**Crystals of space group Fm-3m that contain oxygen, calculated lattice parameter a and elastic constant C11**

Listed: lattice parameter a and elastic constant C11 of 13 crystals of space group Fm-3m that contain oxygen. All values were calculated with PET-OMat-S in UPET 0.3.1.

```
crystal     a (Å)  C11 (GPa)
Sr2FeSO6   7.6688        189
WMoO6      7.6729        538
CaRu2GeO6  7.8248        238
La2TiFeO6  7.8350        275
Sr2FeSeO6  7.8678        198
La2CrFeO6  7.8757        193
La2TiVO6   7.9353        319
BaSrRu2O6  8.0247        239
Sr2FeTeO6  8.0768        198
KBaTa2O6   8.1615        367
CaSc2GeO6  8.1716        234
Ba2CaTeO6  8.5074        198
MnZn6O8    8.6290        203
```

Sorting by the elastic constant C11 gives no clear ordering of the lattice parameter a. The elastic constant C11 ranges from 189 GPa for Sr2FeSO6 to 538 GPa for WMoO6.

Calculations like these leave open whether all of the crystals can be made, and some of them exist only on paper.